# Zirconium-doped crystals compared by maximum gap near the Fermi level, distance to the site's neighbours and change in volume per atom

We calculate the maximum gap near the Fermi level, distance to the site's neighbours and change in volume per atom of 7 zirconium-doped crystals. We use PBEsol and run the calculations in VASP. The table below shows the results.

```
crystal,crystal structure,defect,max. gap near the Fermi level (eV),mean distance to neighbours (Å),change in volume (%)
KLiNb2O6,C2,"Zr-doped, cell of 30 atoms",2.8,2.0764,3.4
BaSrTi2O6,Amm2,"Zr-doped, cell of 30 atoms",2.1,2.0658,2.8
Li2NbBiO6,R-3,"Zr-doped, cell of 40 atoms",1.4,2.0730,1.4
Sc2InN3,Immm,"Zr-doped, cell of 30 atoms",1.0,2.2365,0.5
HfTiO4,P-42_1m,"Zr-doped, cell of 24 atoms",2.3,2.0831,0.4
BiFeO3,R3c,"Zr-doped, cell of 30 atoms",0.8,2.1331,-1.0
LiGdSe2,R-3m,"Zr-doped, cell of 28 atoms",0.9,2.7238,-2.2
```

Crystals with a larger change in volume per atom mostly have a smaller distance to the site's neighbours. An exception is Zr-doped KLiNb2O6 against Zr-doped BaSrTi2O6: Zr-doped KLiNb2O6 has the larger change in volume per atom of the two (3.4 % against 2.8 %), yet its distance to the site's neighbours of 2.0764 Å is larger than that of Zr-doped BaSrTi2O6 (2.0658 Å). At the top of the distance to the site's neighbours scale stands Zr-doped LiGdSe2, with 2.7238 Å. At the bottom stands Zr-doped BaSrTi2O6, with 2.0658 Å.